The table below lists the minimum direct gaps of 19 crystals that contain silicon, as calculated with PBE+D3(BJ) in ABINIT. The crystal structures had been relaxed with PBEsol before these calculations were made. The mean atomic mass given in the table was not a result of the calculations but followed from the chemical formula.

| crystal | mean atomic mass (u) | minimum direct gap (eV) |
|---|---|---|
| ZnSiN2 (R3m) | 30.37 | 0.681 |
| SiPbC2 (R3m) | 64.83 | 0.774 |
| Si2PbN4 (Cc) | 45.63 | 1.171 |
| MgSiN2 (R3m) | 20.10 | 1.537 |
| Si5PbN8 (Pm) | 32.83 | 1.727 |
| Si3Sn2C5 (R3m) | 38.17 | 1.977 |
| SiO2 (fluorite) | 20.03 | 2.114 |
| SiSnC2 (R3m) | 42.70 | 2.199 |
| SiGe3O8 (Cmmm) | 31.16 | 2.272 |
| GeSiC2 (R3m) | 31.18 | 2.743 |
| SnSiO4 (P6_3) | 35.13 | 3.136 |
| Si2GeN4 (Cc) | 26.40 | 3.405 |
| Si3N4 (Fd-3m) | 20.04 | 3.469 |
| Si5GeN8 (Pm) | 23.22 | 4.250 |
| Si3N4 (I-43d) | 20.04 | 4.289 |
| SiGeO4 (P6_3) | 27.45 | 4.471 |
| Si3N4 (P6_3/m) | 20.04 | 4.542 |
| SiO2 (rutile) | 20.03 | 5.412 |
| Li2Si2O5 (Ccc2) | 16.67 | 5.426 |

Crystals with a higher mean atomic mass tended to have a smaller minimum direct gap. Compared with SiO2 (fluorite), SiGeO4 had a higher mean atomic mass, 27.45 u against 20.03 u, and yet a larger minimum direct gap, 4.471 eV against 2.114 eV, contrary to the tendency. Averaged over the 3 crystals that contain lead, the minimum direct gap was 1.224 eV, and over the remaining ones 3.245 eV.